The table lists 11 sulfur vacancies with their defect formation energy, outward shift of the neighbours, maximum shift of a host atom and maximum gap near the Fermi level. We calculate all values with PBEsol in VASP.

| crystal | crystal structure | defect | defect formation energy (eV) | mean outward shift of neighbours (Å) | max. shift of a host atom (Å) | max. gap near the Fermi level (eV) |
|---|---|---|---|---|---|---|
| Na6LiAgS4 | C2/m | S vacancy (next to 1 Li), cell of 23 atoms | 3.916 | 0.062 | 0.1 | 1.31 |
| YTlS2 | R-3m | S vacancy, cell of 27 atoms | 3.768 | 0.138 | 0.3 | 0.87 |
| CdZnS2 | R3m | S vacancy (next to 1 Cd and 3 Zn), cell of 27 atoms | 3.281 | -0.123 | 1.1 | 1.72 |
| Cd2SeS | R3m | S vacancy (site 1 of 2), cell of 31 atoms | 2.742 | -0.215 | 0.7 | 0.96 |
| ZnCo2S4 | spinel | S vacancy, cell of 27 atoms | 2.453 | 0.057 | 0.2 | 0.23 |
| LiHS | Pmc2_1 | S vacancy (site 2 of 2), cell of 23 atoms | 2.242 | -1.570 | 1.6 | 3.49 |
| MgPb3S4 | R-3m | S vacancy (next to 6 Pb), cell of 31 atoms | 2.027 | -0.091 | 0.1 | 0.33 |
| PtSn3SeS7 | R3m | S vacancy (site 3 of 3), cell of 23 atoms | 1.923 | 0.063 | 0.5 | 0.27 |
| InAgS2 | I-42d | S vacancy, cell of 31 atoms | 1.873 | 0.130 | 0.7 | 0.87 |
| Rb4GeS4 | P-43m | S vacancy, cell of 35 atoms | 1.835 | -0.093 | 0.3 | 1.44 |
| Cd2SbPS6 | – | S vacancy (3-fold site), sheet, cell of 29 atoms | -0.058 | -0.313 | 0.4 | 1.44 |

- Crystals with a larger maximum gap near the Fermi level mostly have a smaller outward shift of the neighbours.
- The S vacancy in ZnCo2S4 has a maximum gap near the Fermi level of 0.23 eV and an outward shift of the neighbours of 0.057 Å. The S vacancy in YTlS2 has a larger maximum gap near the Fermi level, 0.87 eV. Its outward shift of the neighbours, 0.138 Å, is nonetheless larger. This pair goes against the trend.
- The S vacancy in LiHS has the largest maximum gap near the Fermi level in the table, at 3.49 eV. The S vacancy in ZnCo2S4 has the smallest, at 0.23 eV.

The defects are neutral. Their energies are for atoms exchanged with the pure elements.